# Calculated values of band gaps for crystals that contain cadmium

For 14 crystals that contain cadmium, the band gaps were calculated with HSEsol using VASP 6.6.1, and the results are given in the table. The crystal structures had previously been relaxed with LDA. The column of mean atomic masses is given by the formula of each crystal rather than by the calculations.

| crystal | mean atomic mass (u) | band gap (eV) |
|---|---|---|
| CdTe (rock salt) | 120 | 0.000 |
| CsCd4As3 (P4/mmm) | 101 | 0.747 |
| Cd4HgSeS4 (I-4m2) | 86 | 1.603 |
| Zn5CdTeSe3S2 (Cm) | 72 | 1.716 |
| Mg2CdHg2S5 (I-4m2) | 72 | 1.916 |
| Cd2TeSe (P3m1) | 108 | 1.036 |
| CsCdF3 (cubic perovskite) | 60 | 5.385 |
| ZnCd2Hg3Te6 (Cm) | 138 | 0.763 |
| Mg2CdO3 (P-3m1) | 35 | 3.758 |
| Cd3SeS2 (P3m1) | 80 | 1.717 |
| Cd4TeSe3 (Cm) | 102 | 1.287 |
| CdSe (wurtzite) | 96 | 1.604 |
| Zn5CdSe3S3 (Cm) | 64 | 2.232 |
| CdHgSeS (R3m) | 106 | 0.673 |

The largest band gap in the table is found for CsCdF3 (5.385 eV), and the smallest band gap for CdTe (0.000 eV). In most cases, the band gap is smaller where the mean atomic mass is higher. The tendency does not hold for Cd2TeSe and CsCd4As3. With a mean atomic mass of 108 u, Cd2TeSe exceeds CsCd4As3 (101 u), but its band gap, 1.036 eV, is larger than that of CsCd4As3, 0.747 eV. ZnCd2Hg3Te6 and CdHgSeS likewise run counter to the trend, since for ZnCd2Hg3Te6 a higher mean atomic mass (138 u versus 106 u) is accompanied by a larger band gap (0.763 eV versus 0.673 eV).